### Calculation record: lattice parameter a and minimum optical phonon frequency of crystals of space group P-3m1 that contain nitrogen

This table contains 8 crystals of space group P-3m1 that contain nitrogen. For each, the lattice parameter a and minimum optical phonon frequency were calculated with LDA in VASP.

| crystal | a (Å) | min. optical phonon at Γ (cm⁻¹) |
|---|---|---|
| HfMoN2 | 2.91 | 161 |
| Sc2VN3 | 3.03 | 178 |
| HfTi2CN2 | 3.07 | 140 |
| AlIn2N3 | 3.12 | 116 |
| Sc2AlN3 | 3.05 | 192 |
| AlGa2N3 | 2.92 | 144 |
| MgBe2N2 | 2.91 | 337 |
| GaIn2N3 | 3.16 | 110 |

The lattice parameter a of AlGa2N3, 2.92 Å, is close to that of MgBe2N2, 2.91 Å. Their minimum optical phonon frequencies differ clearly: 144 cm⁻¹ against 337 cm⁻¹. As a tendency, the crystals with the larger lattice parameters a have the lower minimum optical phonon frequencies. Compared with HfMoN2, Sc2AlN3 has a larger lattice parameter a (3.05 Å against 2.91 Å) but a minimum optical phonon frequency that is higher (192 cm⁻¹ against 161 cm⁻¹). This pair runs against the tendency.